**Computed maximum atomic spin moments for crystals of space group C2/m**

For 7 crystals of space group C2/m, we calculated maximum atomic spin moments with PBEsol in Quantum ESPRESSO. The results are in the table. All crystal structures had been relaxed with PBE before these calculations. Mean atomic masses come from the formulas, not from the calculations.

| crystal | max. spin moment of an atom (μB) | mean atomic mass (u) |
|---|---|---|
| ZrRuPb2O6 | 1.056 | 70.3 |
| NiCu | 0.283 | 61.1 |
| Sr3CdFe2O6 | 2.785 | 48.6 |
| Na2IrO3 | 0.457 | 47.7 |
| NiH4Cl2O2 | 1.520 | 18.4 |
| FeH4Cl2O2 | 3.338 | 18.1 |
| MnH4Cl2O2 | 4.111 | 18.0 |

Where the maximum atomic spin moment is larger, the mean atomic mass is usually lower. ZrRuPb2O6 and NiCu break the trend. With 1.056 μB, the maximum atomic spin moment of ZrRuPb2O6 is larger than the 0.283 μB of NiCu. The mean atomic mass of ZrRuPb2O6 is higher, though: 70.3 u against 61.1 u. The mean maximum atomic spin moment is 2.990 μB for the 3 crystals that contain chlorine and 1.145 μB for the rest.